Below are the distance to the site's neighbours and gap between filled and empty levels of 13 point defects in crystals that contain oxygen. These were computed, not measured. We used PBE as run in VASP 6.6.1.

| crystal | crystal structure | defect | mean distance to neighbours (Å) | gap between filled and empty levels (eV) |
|---|---|---|---|---|
| MgZn2CdO4 | Pm | Cu-doped, cell of 32 atoms | 2.0140 | 0.1 |
| Mg2ZnO3 | P-3m1 | S-doped, cell of 54 atoms | 2.3250 | 2.4 |
| SrTiO3 | P4mm | Pb-doped, cell of 30 atoms | 2.8362 | 2.0 |
| K2BiSbO6 | R3 | Sn-doped, cell of 40 atoms | 2.1139 | 0.0 |
| Y4ZrHfO10 | Amm2 | Ca-doped, cell of 32 atoms | 2.3535 | 0.0 |
| MgTiB2O6 | R-3 | Zr-doped, cell of 40 atoms | 2.1044 | 2.8 |
| Zr3HfO8 | Pmm2 | Sc-doped, cell of 24 atoms | 2.1037 | 0.0 |
| HfSn3O8 | P2/m | Ga-doped, cell of 24 atoms | 2.0281 | 0.0 |
| MgZnGe2O6 | R3 | 12.5% Ga | 2.0063 | 0.0 |
| MgZn3O4 | I-42m | In-doped, cell of 32 atoms | 2.1231 | 0.0 |
| BaSnO3 | cubic perovskite | Sr-doped, cell of 40 atoms | 2.9198 | 0.4 |
| Al2GaInO6 | R3 | 16.7% N | 2.0012 | 0.5 |
| ZrTiO4 | I-4m2 | Hf-doped, cell of 30 atoms | 2.0726 | 2.2 |

In these crystals, the distance to the site's neighbours did not follow the gap between filled and empty levels in any clear way. The mean gap between filled and empty levels was 2.3 eV for the 3 crystals that contain titanium. It was 0.3 eV for all other crystals.